## Band gaps computed for crystals with the cubic perovskite structure

Below are the band gaps of 9 crystals with the cubic perovskite structure. The calculations used G0W0@PBE as implemented in VASP 6.6.1. All structures had been relaxed beforehand with r2SCAN. The column for mean atomic mass comes from the formula, not from the calculations.

| crystal | band gap (eV) | mean atomic mass (u) |
|---|---|---|
| CsCdCl3 | 3.4 | 70 |
| RbCaF3 | 10.1 | 37 |
| CsCaF3 | 10.4 | 46 |
| BaTiO3 | 3.1 | 47 |
| CaTlF3 | 7.0 | 60 |
| MgZrO3 | 1.5 | 33 |
| CaSnO3 | 3.5 | 41 |
| LaAlO3 | 4.7 | 43 |
| PbTiO3 | 3.1 | 61 |

Knowing the band gap of a crystal in this table tells little about its mean atomic mass. The band gap ranges from 1.5 eV for MgZrO3 to 10.4 eV for CsCaF3.